The data set covers 15 films that contain sulfur. For each of them it gives the ionisation energy, band gap and electron affinity, calculated with PBE using CP2K. Before these calculations, the crystal structures had been relaxed with PBEsol.

```
crystal	crystal structure	film	ionisation energy (eV)	band gap (eV)	electron affinity (eV)
Co2GeSeS2(001)	P2_1	11.1 Å	5.08	0.2	4.90
TaInSe2S2(001)	P2_1/c	12.7 Å	5.82	0.3	5.53
Ge3Te2S(010)	Cm	6.1 Å	4.64	0.5	4.12
Sn3Se3S2O(110)	–	8 Å, O at the surface	5.92	0.6	5.30
Ge4TeSeS2(010)	Cm	9.9 Å	4.86	0.7	4.18
Ag2S(100)	Cmcm	7.0 Å	5.03	0.8	4.20
HfSnS4(110)	Imma	10.3 Å	6.23	1.1	5.08
Pb5SeS4(11-20)	R-3m	8.4 Å	4.52	1.2	3.32
SnPbSeS(11-20)	P3m1	4.1 Å	4.89	1.4	3.51
Pb5TeSe2S2(11-20)	R-3m	4.3 Å	4.71	1.5	3.22
CsTlP2S6(100)	Imm2	10.6 Å	5.53	1.6	3.96
ScAgS2(11-20)	R3m	3.7 Å	5.90	2.0	3.90
Zn2SeS(11-20)	R3m	7.8 Å	5.86	2.2	3.62
LiAlS2(11-20)	P3m1	5.6 Å	6.44	2.9	3.57
KHS(010)	P2_1/m	7.3 Å	4.75	3.0	1.73
```

At the top end of the band gap range stands KHS(010) with 3.0 eV. The bottom end is Co2GeSeS2(001) with 0.2 eV. A larger band gap usually comes with a smaller electron affinity in this table, with some exceptions. Not every pair follows this. HfSnS4(110) has a larger band gap than Ge3Te2S(010), 1.1 eV against 0.5 eV, yet its electron affinity is larger: 5.08 eV against 4.12 eV. In the comparison of ScAgS2(11-20) with Pb5SeS4(11-20), the tendency breaks down as well. The band gap is larger for ScAgS2(11-20) (2.0 eV) than for Pb5SeS4(11-20) (1.2 eV), but the electron affinity of ScAgS2(11-20), 3.90 eV, is larger than the 3.32 eV found for Pb5SeS4(11-20). The 3 crystals that contain germanium have a mean band gap of 0.5 eV. For the others, the mean is 1.6 eV.